For 18 single layers that contain selenium, we calculated the minimum direct gap and electron affinity with r2SCAN, using VASP. The results are collected in the table that follows. These calculations start from structures that had already been relaxed, using PBEsol rather than the method applied here.

```
crystal	minimum direct gap (eV)	electron affinity (eV)
GaSe	2.5	3.4
P2Se3	2.3	3.6
MgSc2Se4	2.2	4.1
As2Se3	1.8	3.9
Sc2CdSe4	1.7	4.0
Sn3Se4S2	1.6	5.2
Bi2Se3	1.6	4.3
Hf4SeS7	1.4	5.1
Zr2Se3S	1.3	5.6
BiSbSe3	1.1	4.8
BiSb3Se6	1.1	4.8
Sb2Te2Se	1.0	4.2
Hf4SnSe10	1.0	5.3
Hf2Se3S	0.9	5.0
In4Se5S	0.8	5.8
Ti2Se3S	0.7	5.7
GeSnSe4	0.7	5.5
Ge3Se2S4	0.3	5.6
```

On the whole, the minimum direct gap and the electron affinity move in opposite directions: where the minimum direct gap is larger, the electron affinity is usually smaller. The tendency does not hold everywhere. Compared with Sb2Te2Se, Sn3Se4S2 has a larger minimum direct gap (1.6 eV against 1.0 eV) but a larger electron affinity (5.2 eV against 4.2 eV). The 7 crystals that contain sulfur have a mean electron affinity of 5.4 eV, while the rest average 4.4 eV. The electron affinity ranges from 3.4 eV for GaSe up to 5.8 eV for In4Se5S.